Below are PBEsol+U values of density and mean nearest-neighbour distance for 9 crystals of two elements, all calculated with SIESTA 5.4.2.

```
crystal  structure  density (g/cm³)  mean nearest-neighbour distance (Å)
SnO      rock salt            6.884                               2.5328
NiF2      P4_2/mnm            4.815                               1.9959
ZrO2      I4_1/amd            4.780                               2.0694
CoF2      P4_2/mnm            4.614                               2.0153
TiO2        rutile            4.196                               1.9602
CrF3          R-3c            3.959                               1.9267
MnF2      P4_2/mnm            3.912                               2.1042
TiO2        P6_222            2.189                               1.8252
TiO2        P3_221            2.178                               1.8285
```

TiO2 (P3_221) sits at the bottom of the density range with 2.178 g/cm³, and SnO at the top with 6.884 g/cm³. A larger mean nearest-neighbour distance mostly goes with a higher density, though not in every case. Exceptions exist. One is MnF2, whose mean nearest-neighbour distance of 2.1042 Å is larger than the 1.9959 Å of NiF2, while its density of 3.912 g/cm³ is lower than the 4.815 g/cm³ of NiF2. The 3 crystals that contain titanium have a mean density of 2.854 g/cm³, the others one of 4.827 g/cm³.